We compute the density and formation energy of 11 crystals that contain tantalum with PBEsol, using the unnamed plane-wave code, and collect the results in the table. The mean atomic mass does not come from the calculations but follows from the formula.

| crystal | structure | density (g/cm³) | mean atomic mass (u) | formation energy (eV/atom) |
|---|---|---|---|---|
| ZrTaWMoSi8 | P2 | 7.524 | 64.72 | -0.4898 |
| Ta3In5 | Im-3m | 11.773 | 139.62 | 0.4307 |
| TaWN2 | P-6 | 14.803 | 98.20 | -0.8141 |
| TaIrSi | Pnma | 15.273 | 133.75 | -0.8570 |
| TaSi3C4 | Cm | 6.098 | 39.16 | 0.3652 |
| TiTa5C6 | P-3m1 | 13.151 | 85.39 | -0.7433 |
| TaNbP2 | Imm2 | 8.989 | 83.95 | -1.0707 |
| Zr2TaCo2Si3 | Cmc2_1 | 8.067 | 70.69 | -0.8702 |
| Ta3VC4 | Pm-3m | 12.677 | 80.23 | -0.6075 |
| Ta3W3C5 | Cm | 15.405 | 104.95 | -0.3123 |
| LaTa2CuO7 | I-4m2 | 7.874 | 61.49 | -2.6785 |

The formation energy reaches its maximum for Ta3In5 (0.4307 eV/atom) and its minimum for LaTa2CuO7 (-2.6785 eV/atom). Sorting by the formation energy leaves the mean atomic mass without any clear pattern. A formation energy of -0.8570 eV/atom for TaIrSi and -0.8702 eV/atom for Zr2TaCo2Si3 puts the two close together, but the mean atomic mass sets them apart: 133.75 u against 70.69 u.